Calculated values of layer spacing, mean nearest-neighbour distance and energy above the bulk are given below for 10 sheets that contain gallium. All calculations were performed with PET-MAD-S 1.6+D3(BJ) in UPET.

```
crystal            form  layer spacing (Å)  mean nearest-neighbour distance (Å)  energy above the bulk (J/m²)
AlGaTe2        2 layers               8.52                                 2.57                         0.266
GaTe           3 layers               8.46                                 2.54                         0.275
Ga3In3Te2Se4   2 layers               8.36                                 2.55                         0.287
GaIn5Se6       2 layers               8.34                                 2.60                         0.298
GaS            4 layers               7.72                                 2.33                         0.299
GaInSe2        4 layers               8.20                                 2.56                         0.307
AlGa2In3Se3S3  3 layers               8.08                                 2.48                         0.310
Ga3Se2S        2 layers               7.91                                 2.40                         0.311
GaSe           4 layers               8.01                                 2.45                         0.313
GaTlS2         4 layers               7.88                                 2.47                         0.338
```

In general, the energy above the bulk is lower where the layer spacing is larger. An exception is seen for GaSe and GaS: GaSe has the larger layer spacing of the two (8.01 Å against 7.72 Å), yet its energy above the bulk is higher (0.313 J/m² against 0.299 J/m²). A mean energy above the bulk of 0.276 J/m² is found for the 3 crystals that contain tellurium. For the others, the mean is 0.311 J/m².